**Maximum atomic spin moment, Fermi velocity and degree of spin polarisation near the Fermi level of crystals that contain silicon**

Below are 8 crystals that contain silicon. We calculated their maximum atomic spin moment, Fermi velocity and degree of spin polarisation near the Fermi level with LDA, using FLEUR. Structure relaxation was a separate step. It used another method, PBE. The column with mean atomic mass is not a result of the calculations. It follows directly from the formula.

```
crystal                mean atomic mass (u)  max. spin moment of an atom (μB)  mean Fermi velocity (×10⁵ m/s)  degree of spin polarisation (%)
Co2Si (antifluorite)                     49                              0.21                            2.94                               29
Co2SiGe (P4/mmm)                         55                              0.48                            2.73                               46
CoNiSi (half-Heusler)                    49                              0.90                            2.04                               58
FeSi (rock salt)                         42                              1.09                            2.29                               57
FeSi (P6_3/mmc)                          42                              1.28                            2.32                               50
Zn2FeSi (Heusler)                        54                              1.64                            2.60                               62
Mn2FeSi (Heusler)                        48                              1.94                            2.07                                3
Mn2CoSi (F-43m)                          49                              2.37                            1.33                               92
```

Of all crystals in the table, Mn2CoSi has the largest maximum atomic spin moment (2.37 μB). Co2Si has the smallest maximum atomic spin moment (0.21 μB). Crystals with a higher Fermi velocity tend to have a smaller maximum atomic spin moment. Not all crystals follow it. Zn2FeSi has a higher Fermi velocity than CoNiSi, 2.60 ×10⁵ m/s versus 2.04 ×10⁵ m/s. Its maximum atomic spin moment, however, is larger: 1.64 μB versus 0.90 μB. CoNiSi and Mn2FeSi have almost the same Fermi velocity, 2.04 ×10⁵ m/s and 2.07 ×10⁵ m/s. Their maximum atomic spin moment differs clearly: 0.90 μB for CoNiSi, 1.94 μB for Mn2FeSi.